Crystals that contain indium and their band gaps

The calculations cover 10 crystals that contain indium. They were run with PBE+U in VASP. The table collects the resulting band gaps. The crystal structures were relaxed beforehand with PBEsol. The mean atomic mass is not a calculated result. It follows directly from the formula.

| crystal | mean atomic mass (u) | band gap (eV) |
|---|---|---|
| KZnInH6 (P-6m2) | 25.0 | 1.330 |
| VIn3O6 (R3) | 49.1 | 0.395 |
| Cs2InCuCl6 (Fm-3m) | 65.7 | 0.487 |
| LiInSe2 (I-42d) | 69.9 | 1.708 |
| KInSe2 (I-42d) | 78.0 | 1.431 |
| In3Ag5O4 (C2/m) | 79.0 | 0.000 |
| InCuSe2 (I-42d) | 84.1 | 0.295 |
| InAu3O2 (R-3m) | 123.0 | 0.000 |
| Ba6InAg (P-6m2) | 130.8 | 0.000 |
| La6InAg (P-6m2) | 132.0 | 0.000 |

KInSe2 and In3Ag5O4 are a useful pair. They share nearly the same mean atomic mass (78.0 u and 79.0 u). Yet their band gap is clearly different (1.431 eV and 0.000 eV). The mean atomic mass and the band gap tend to move in opposite directions. A higher mean atomic mass mostly comes with a smaller band gap. KInSe2 and VIn3O6 do not fit the tendency. KInSe2 has a higher mean atomic mass (78.0 u, against 49.1 u for VIn3O6). Its band gap is larger all the same (1.431 eV, against 0.395 eV). Consider the 3 crystals that contain selenium. Their band gap averages 1.145 eV. For all other crystals, the average is 0.316 eV.